# Table of effective electron mass, effective hole mass and band gap for crystals that contain sulfur

The table lists the effective electron mass, effective hole mass and band gap of 8 crystals that contain sulfur, calculated with r2SCAN in GPAW. The structures entering these calculations are those obtained earlier by relaxation with LDA. The column of mean atomic mass follows from the chemical formula and was not calculated. Not all of the crystals considered here are known to be obtainable, since calculations of this kind cannot decide the question, and some exist only on paper.

```
crystal	electron mass (mₑ)	hole mass (mₑ)	band gap (eV)	mean atomic mass (u)
ScAlGa2S6 (R3)	0.408	1.01	1.36	40.4
AlGa2InS6 (R3)	0.149	0.63	1.75	47.4
AlCdS2Cl (P2/m)	0.298	0.80	1.98	47.8
K2SnAs2S6 (P-3)	0.570	1.16	1.75	49.0
NaAg2PS4 (P-42c)	0.281	1.05	1.82	49.7
ScCdS2Cl (P2/m)	0.702	1.09	1.22	51.4
LuAlGa2S6 (R3)	0.402	1.12	1.50	53.4
InCdS2Cl (P2/m)	0.220	0.94	1.23	65.4
```

A larger effective electron mass is, for the most part, accompanied by a larger effective hole mass. The tendency does not hold for ScAlGa2S6 and NaAg2PS4. Although ScAlGa2S6 has a larger effective electron mass (0.408 mₑ, compared with 0.281 mₑ), its effective hole mass is smaller: 1.01 mₑ against 1.05 mₑ. The largest effective electron mass in the table belongs to ScCdS2Cl, the smallest effective electron mass to AlGa2InS6.